Here we compare 7 crystals that contain magnesium. For each, the table gives the elastic constant C44, effective electron mass and Debye temperature. These were calculated with PBE, using GPAW.

| crystal | structure | C44 (GPa) | electron mass (mₑ) | elastic Debye temperature (K) |
|---|---|---|---|---|
| MgSiO3 | R3c | 126 | 0.426 | 957.9 |
| Mg2GeO4 | P-3m1 | 59 | 0.372 | 572.4 |
| MgO | rock salt | 141 | 0.339 | 900.8 |
| MgCdSn2O6 | R3 | 42 | 0.221 | 431.7 |
| MgCdS2 | R3m | 16 | 0.194 | 269.8 |
| MgZn5O6 | P31m | 39 | 0.191 | 421.1 |
| Mg2PbO4 | spinel | 83 | 0.125 | 420.6 |

The effective electron mass and the Debye temperature tend to go together. A larger effective electron mass mostly comes with a higher Debye temperature. Mg2GeO4 and MgO do not fit the tendency. Mg2GeO4 has a larger effective electron mass (0.372 mₑ, against 0.339 mₑ for MgO). Its Debye temperature is lower all the same (572.4 K, against 900.8 K). MgSiO3 has the largest effective electron mass here, 0.426 mₑ. Mg2PbO4 has the smallest, 0.125 mₑ.